# Calculated elastic constant C44 and electronic permittivity of crystals of three elements

The following table holds the elastic constant C44 and electronic permittivity of 6 crystals of three elements. The values come from calculations in the unnamed plane-wave code with PBE.

| crystal | C44 (GPa) | electronic relative permittivity |
|---|---|---|
| Ti3Sn3N8 (P-6) | 34.1 | 6.978 |
| Si3Ge3N8 (R-3m) | 176.1 | 6.144 |
| Sc2HgS4 (P-42m) | 13.1 | 5.998 |
| LiYTe2 (R3m) | 2.1 | 5.335 |
| Na3SI (Pm-3m) | 8.3 | 3.406 |
| Rb2ClF (P4/mbm) | 3.2 | 2.305 |

Si3Ge3N8 shows the highest elastic constant C44 in the table, 176.1 GPa. The lowest elastic constant C44, 2.1 GPa, belongs to LiYTe2. In most cases, a higher electronic permittivity goes with a higher elastic constant C44. Compared with Si3Ge3N8, Ti3Sn3N8 has a higher electronic permittivity (6.978 against 6.144) but an elastic constant C44 that is lower (34.1 GPa against 176.1 GPa). This pair runs against the tendency.